The following 12 films that contain vanadium are shown with mean nearest-neighbour distance and surface energy. The calculations used PET-MAD-S 1.6 and were run in UPET 0.3.1.

```
crystal         crystal structure    film  mean nearest-neighbour distance (Å)  surface energy (J/m²)
V2Zn2O7(110)                 C2/m   5.0 Å                                1.762                  0.461
YVO4(110)                I4_1/amd   5.0 Å                                1.795                  0.889
V2Cd2O7(110)                 C2/m  16.6 Å                                1.799                  0.549
BiVO4(001)                 I4_1/a   8.8 Å                                1.824                  0.481
Ti2VC2N(110)                 I4mm   8.4 Å                                2.041                  1.542
TaNb3V2C6(100)               C2/m   4.6 Å                                2.093                  3.523
VB(110)                 rock salt  10.6 Å                                2.108                  3.983
Ta2VSi6(001)                 C222  13.0 Å                                2.513                  2.373
VWMoSi6(100)                 Fmm2   9.0 Å                                2.520                  2.315
TaVRu2(110)                P4/mmm   4.1 Å                                2.540                  2.807
V2Al5(100)                 P4/mbm   4.5 Å                                2.568                  2.157
VW3(010)                     Cmmm   8.9 Å                                2.636                  3.436
```

The mean nearest-neighbour distance and the surface energy tend to go together. A larger mean nearest-neighbour distance usually comes with a higher surface energy. V2Al5(100) and TaNb3V2C6(100) go against this. The mean nearest-neighbour distance of V2Al5(100) is larger, 2.568 Å against 2.093 Å. Yet its surface energy is lower, 2.157 J/m² against 3.523 J/m². TaVRu2(110) against VB(110) is a further exception. For TaVRu2(110) the mean nearest-neighbour distance is 2.540 Å, for VB(110) it is 2.108 Å, so TaVRu2(110) has the larger mean nearest-neighbour distance. The surface energy of TaVRu2(110) is 2.807 J/m², which is lower than 3.983 J/m². The mean nearest-neighbour distance ranges from 1.762 Å for V2Zn2O7(110) to 2.636 Å for VW3(010).